### Table of elemental crystals: density of states near the Fermi level, degree of spin polarisation near the Fermi level and net spin moment per atom

With rSCAN in Quantum ESPRESSO, the density of states near the Fermi level, degree of spin polarisation near the Fermi level and net spin moment per atom were calculated for 7 elemental crystals. The results are listed in the table. Relaxation of the structures was done beforehand, with PBEsol.

| crystal | structure | DOS within 0.2 eV of the Fermi level (states/eV per atom) | degree of spin polarisation (%) | net moment per atom (μB) |
|---|---|---|---|---|
| Fe | bcc | 0.63 | 64.7 | 2.63 |
| Co | fcc | 0.70 | 65.9 | 1.85 |
| Co | bcc | 0.91 | 72.1 | 1.91 |
| Ni | bcc | 1.34 | 78.6 | 0.61 |
| Ni | fcc | 1.39 | 79.8 | 0.69 |
| Mn | bcc | 1.85 | 77.8 | 1.23 |
| Ni | hcp | 1.86 | 85.3 | 0.67 |

On the whole, the degree of spin polarisation near the Fermi level is lower in crystals whose net spin moment per atom is larger. The trend is not without exceptions. Against this tendency, the degree of spin polarisation near the Fermi level of Co (bcc) (72.1 %) is higher than that of Co (fcc) (65.9 %), although Co (bcc) has a larger net spin moment per atom (1.91 μB against 1.85 μB). Of all entries, the net spin moment per atom of Fe is largest (2.63 μB). That of Ni (bcc) is smallest (0.61 μB). Averaged over the 3 crystals that contain nickel, the net spin moment per atom is 0.66 μB. Averaged over the others, it is 1.91 μB.